**Calculated formation energy and band gap for crystals that contain sulfur**

This entry records formation energy and band gap for 9 crystals that contain sulfur. None of the values are measured: each comes from an SG4 calculation in VASP.

```json
[
  {"crystal": "In3CuSb2S2 (P-4m2)", "formation energy (eV/atom)": -0.1428, "band gap (eV)": 0.00},
  {"crystal": "AlCuSeS (I2_12_12_1)", "formation energy (eV/atom)": -0.6482, "band gap (eV)": 1.32},
  {"crystal": "AlAuSeS (I2_12_12_1)", "formation energy (eV/atom)": -0.4472, "band gap (eV)": 0.68},
  {"crystal": "Cu2SnS3 (Imm2)", "formation energy (eV/atom)": -0.3194, "band gap (eV)": 0.00},
  {"crystal": "In2SeS (P4/nmm)", "formation energy (eV/atom)": -0.4034, "band gap (eV)": 0.00},
  {"crystal": "AlInS2 (C2/c)", "formation energy (eV/atom)": -0.7198, "band gap (eV)": 0.23},
  {"crystal": "AlCuS2 (Pmn2_1)", "formation energy (eV/atom)": -0.6660, "band gap (eV)": 0.32},
  {"crystal": "In2SeS (P4/mmm)", "formation energy (eV/atom)": -0.3980, "band gap (eV)": 0.00},
  {"crystal": "Ga2TeSeS (Cc)", "formation energy (eV/atom)": -0.4918, "band gap (eV)": 1.70}
]
```

Averaged over the 4 crystals that contain indium, the band gap is 0.06 eV. For the remainder the average is 0.80 eV. Where the band gap is larger, the formation energy is mostly lower, though not in every case. Ga2TeSeS goes against this: its band gap is larger than that of AlInS2 (1.70 eV against 0.23 eV), yet its formation energy is higher (-0.4918 eV/atom against -0.7198 eV/atom).